This table contains 20 crystals that contain carbon and their Poisson's ratio and Young's modulus, each calculated with MACE-MPA-0 in MACE.

```
crystal            Poisson's ratio  Young's modulus (GPa)
TiW3Si2C6 (P31m)            0.3973                     99
NbVC (P3m1)                 0.3640                    186
Nb2RuC (P6_3/mmc)           0.3596                    187
VMnC2 (P-6m2)               0.3479                    260
Nb2WCN2 (P3m1)              0.3363                    346
Ta5NbC2N (P1)               0.3307                    282
Co2C (Pnnm)                 0.3295                    171
Mo6C5 (C2/m)                0.3208                    279
CrMoCN (P3m1)               0.3154                    385
HfV2Si3C6 (P31m)            0.3152                    210
ThC (rock salt)             0.2969                    168
Mg2Sc6C (Fm-3m)             0.2945                     72
NbC (rock salt)             0.2758                    450
AlFe6SnC2 (Fm-3m)           0.2699                    278
Hf3VCN3 (Amm2)              0.2616                    359
Ta2VC3 (P-3m1)              0.2478                    497
Hf2Nb3C5 (R-3m)             0.2475                    466
ZrHf3C3N (Pmmm)             0.2162                    493
Hf4C3N (Pm-3m)              0.2129                    524
Hf3TiC4 (Pm-3m)             0.2040                    476
```

At 0.3973, the Poisson's ratio of TiW3Si2C6 is the highest in the set. That of Hf3TiC4, 0.2040, is the lowest. In most cases, a higher Young's modulus goes with a lower Poisson's ratio.

The tendency does not hold for VMnC2 and Mg2Sc6C. Although VMnC2 has the higher Young's modulus, 260 GPa compared with 72 GPa, its Poisson's ratio of 0.3479 is higher than the 0.2945 of Mg2Sc6C. One more deviation occurs between Nb2WCN2 and ThC. Despite the higher Young's modulus of Nb2WCN2 (346 GPa, compared with 168 GPa for ThC), its Poisson's ratio is higher: 0.3363 against 0.2969. The mean Poisson's ratio is 0.2429 among the 6 crystals that contain hafnium and 0.3205 among the others.